Hafnium vacancies and their calculated outward shift of the neighbours and density of states near the Fermi level

The table below gives the outward shift of the neighbours and density of states near the Fermi level of 12 hafnium vacancies. I calculated all values with PBEsol in VASP.

| crystal | crystal structure | defect | mean outward shift of neighbours (Å) | DOS within 0.4 eV of the Fermi level (states/eV per atom) |
|---|---|---|---|---|
| Hf3CN2 | P-3m1 | Hf vacancy (next to 6 N), cell of 23 atoms | 0.10 | 0.166 |
| Hf3Ge2 | P4/mbm | Hf vacancy (4-fold site), cell of 29 atoms | -0.03 | 0.593 |
| HfNi2Si2 | I4/mmm | Hf vacancy, cell of 24 atoms | 0.00 | 0.585 |
| Hf2NbVO8 | Cmm2 | Hf vacancy (site 2 of 2), cell of 23 atoms | 0.16 | 0.002 |
| HfTaSi2 | R-3m | Hf vacancy, cell of 27 atoms | -0.44 | 0.545 |
| ZrHf2TiSi8 | C222 | Hf vacancy, cell of 23 atoms | -0.07 | 0.434 |
| ZrHf4N5 | R3m | Hf vacancy (site 1 of 4), cell of 29 atoms | 0.27 | 0.303 |
| HfTiC2 | R-3m | Hf vacancy, cell of 27 atoms | 0.07 | 0.283 |
| HfTa2NbC4 | I4/mmm | Hf vacancy, cell of 31 atoms | 0.00 | 0.270 |
| HfTiCN | P4/mmm | Hf vacancy, −1% biaxial strain in the (001) plane, cell of 31 atoms | 0.05 | 0.212 |
| HfAl2 | P6_3/mmc | Hf vacancy, cell of 35 atoms | 0.01 | 0.358 |
| Hf2SnC | P6_3/mmc | Hf vacancy, cell of 31 atoms | 0.09 | 0.305 |

Where one crystal has a larger outward shift of the neighbours than another, its density of states near the Fermi level is in most cases lower. Compared with the Hf vacancy in HfTiCN, the Hf vacancy in ZrHf4N5 has a larger outward shift of the neighbours, 0.27 Å against 0.05 Å. Its density of states near the Fermi level, however, is higher: 0.303 states/eV per atom for the Hf vacancy in ZrHf4N5 and 0.212 states/eV per atom for the Hf vacancy in HfTiCN.

The Hf vacancy in Hf3Ge2 has the highest density of states near the Fermi level in the table, at 0.593 states/eV per atom, while the Hf vacancy in Hf2NbVO8 has the lowest, at 0.002 states/eV per atom. Of the crystals in the table, 3 contain silicon. Their mean density of states near the Fermi level is 0.521 states/eV per atom, compared with 0.277 states/eV per atom for the remaining ones.